**Crystals that contain vanadium compared by volume per atom and density**

LDA calculations in ABINIT gave the volume per atom and density listed here for 15 crystals that contain vanadium. The mean atomic mass is not a calculated result but follows from the formula.

```json
[
  {"crystal": "MgVPO6", "structure": "Cm", "volume per atom (Å³)": 11.2, "mean atomic mass (u)": 22.5, "density (g/cm³)": 3.3},
  {"crystal": "VB2", "structure": "P6/mmm", "volume per atom (Å³)": 7.5, "mean atomic mass (u)": 24.2, "density (g/cm³)": 5.4},
  {"crystal": "TiVC2", "structure": "P4/mmm", "volume per atom (Å³)": 9.1, "mean atomic mass (u)": 30.7, "density (g/cm³)": 5.6},
  {"crystal": "Nb2VB6", "structure": "R-3m", "volume per atom (Å³)": 8.5, "mean atomic mass (u)": 33.5, "density (g/cm³)": 6.5},
  {"crystal": "VSi2", "structure": "P6_222", "volume per atom (Å³)": 12.2, "mean atomic mass (u)": 35.7, "density (g/cm³)": 4.9},
  {"crystal": "VCoSi", "structure": "half-Heusler", "volume per atom (Å³)": 12.5, "mean atomic mass (u)": 46.0, "density (g/cm³)": 6.1},
  {"crystal": "VAlFe2", "structure": "Heusler", "volume per atom (Å³)": 10.9, "mean atomic mass (u)": 47.4, "density (g/cm³)": 7.2},
  {"crystal": "BiVO4", "structure": "I4_1/a", "volume per atom (Å³)": 12.2, "mean atomic mass (u)": 54.0, "density (g/cm³)": 7.3},
  {"crystal": "VGaFe2", "structure": "Heusler", "volume per atom (Å³)": 10.9, "mean atomic mass (u)": 58.1, "density (g/cm³)": 8.8},
  {"crystal": "VCdFe2", "structure": "Heusler", "volume per atom (Å³)": 12.3, "mean atomic mass (u)": 68.8, "density (g/cm³)": 9.3},
  {"crystal": "Ta2VN3", "structure": "P-6m2", "volume per atom (Å³)": 9.7, "mean atomic mass (u)": 75.8, "density (g/cm³)": 13.0},
  {"crystal": "TaV3", "structure": "Fm-3m", "volume per atom (Å³)": 13.7, "mean atomic mass (u)": 83.4, "density (g/cm³)": 10.1},
  {"crystal": "V3Ir", "structure": "Pm-3n", "volume per atom (Å³)": 12.9, "mean atomic mass (u)": 86.3, "density (g/cm³)": 11.1},
  {"crystal": "TaV", "structure": "CsCl type", "volume per atom (Å³)": 14.8, "mean atomic mass (u)": 115.9, "density (g/cm³)": 13.0},
  {"crystal": "Ta3V", "structure": "Fm-3m", "volume per atom (Å³)": 16.0, "mean atomic mass (u)": 148.4, "density (g/cm³)": 15.4}
]
```

The largest volume per atom belongs to Ta3V (16.0 Å³), the smallest to VB2 (7.5 Å³). The volume per atom mostly rises with the mean atomic mass: a higher mean atomic mass tends to come with a larger volume per atom. The trend fails for Ta2VN3 against VCoSi. With the higher mean atomic mass (75.8 u against 46.0 u), Ta2VN3 has the smaller volume per atom (9.7 Å³ against 12.5 Å³). Nb2VB6 is another exception: its mean atomic mass is higher than that of MgVPO6 (33.5 u against 22.5 u), yet its volume per atom of 8.5 Å³ is smaller than the 11.2 Å³ of MgVPO6.